Below are effective hole mass and mean nearest-neighbour distance of 6 crystals that contain tin. All values come from WC calculations run in SIESTA.

```
crystal             hole mass (mₑ)  mean nearest-neighbour distance (Å)
SnPb5Te6 (C2/m)                0.1                               3.1961
WSiSn2O8 (R3m)                 3.0                               1.7705
Ba2ZrSnO6 (P4/mmm)             1.4                               2.2466
Sr2SnO4 (I4/mmm)               1.4                               2.1517
GeSnTeSe (R3m)                 0.1                               2.8867
ZnCdSn2O6 (R3)                 2.4                               2.0787
```

Where the mean nearest-neighbour distance is larger, the effective hole mass is smaller in most cases. The mean nearest-neighbour distance spans 1.7705 Å (WSiSn2O8) to 3.1961 Å (SnPb5Te6).